Calculations with PBEsol, run in GPAW, provide the degree of spin polarisation near the Fermi level and Fermi velocity of the 10 crystals that contain manganese listed below. The column for mean atomic mass follows from the formula of each crystal and does not depend on the calculations.

```
crystal    structure  degree of spin polarisation (%)  mean Fermi velocity (×10⁵ m/s)  mean atomic mass (u)
MnInNiPt       F-43m                             28.6                            5.41                 105.9
MnCrBiP         P3m1                              1.9                            2.82                  86.7
TaMnC2          Amm2                             36.9                            3.38                  65.0
MnGa       CsCl type                             71.6                            3.12                  62.3
Mn3Ga     Cu3Au type                             51.3                            2.04                  58.6
Mn3Ga         I4/mmm                             49.3                            2.81                  58.6
Mn3Zn         I4/mmm                             33.2                            2.97                  57.5
TiVMnCo         P4mm                             43.7                            2.30                  53.2
MnS         wurtzite                             47.8                            1.85                  43.5
MnFeSO           R3m                             35.6                            2.73                  39.7
```

Of all the entries, MnInNiPt shows the highest Fermi velocity (5.41 ×10⁵ m/s) and MnS the lowest (1.85 ×10⁵ m/s). As a rule, those crystals whose Fermi velocity is higher also have a mean atomic mass that is higher.

Not every crystal fits. MnGa has a higher Fermi velocity than MnCrBiP (3.12 ×10⁵ m/s against 2.82 ×10⁵ m/s), but a lower mean atomic mass (62.3 u against 86.7 u). Although the Fermi velocity of MnCrBiP (2.82 ×10⁵ m/s) is close to that of Mn3Ga (I4/mmm) (2.81 ×10⁵ m/s), the two differ markedly in mean atomic mass, with 86.7 u and 58.6 u.